The following table reports calculated values of the band gap, formation energy, volume per atom and density for 9 crystals that contain lead, obtained at the revTPSS level in VASP.

| crystal | band gap (eV) | formation energy (eV/atom) | volume per atom (Å³) | density (g/cm³) |
|---|---|---|---|---|
| CdPb4Te4Se (R3m) | 0.70 | -0.39 | 31.646 | 8.031 |
| GeSn2Pb4C (P-4m2) | 0.00 | 0.71 | 31.608 | 7.558 |
| CaSnPb2 (P4/mmm) | 0.00 | -0.40 | 28.191 | 8.441 |
| CaSn2Pb (P4/mmm) | 0.00 | -0.46 | 27.071 | 7.433 |
| MgPb (WC type) | 0.00 | -0.03 | 26.186 | 7.340 |
| Au2Pb (cubic Laves) | 0.00 | -0.05 | 21.030 | 15.822 |
| BaZr2PbO6 (Amm2) | 3.40 | -2.93 | 14.809 | 6.985 |
| BaSn2PbO6 (Amm2) | 1.34 | -1.86 | 14.201 | 7.928 |
| NbAlPb2O6 (Fm-3m) | 2.41 | -2.16 | 12.130 | 8.628 |

The formation energy spans the range from -2.93 eV/atom for BaZr2PbO6 to 0.71 eV/atom for GeSn2Pb4C. In most of these crystals a higher formation energy is matched by a smaller band gap, although this holds as a tendency rather than a rule.

A counterexample is provided by CdPb4Te4Se, whose formation energy is higher than that of CaSn2Pb (-0.39 eV/atom against -0.46 eV/atom) while its band gap is larger (0.70 eV against 0.00 eV). Those 3 crystals in the table that contain oxygen show a mean formation energy of -2.32 eV/atom, the rest one of -0.10 eV/atom.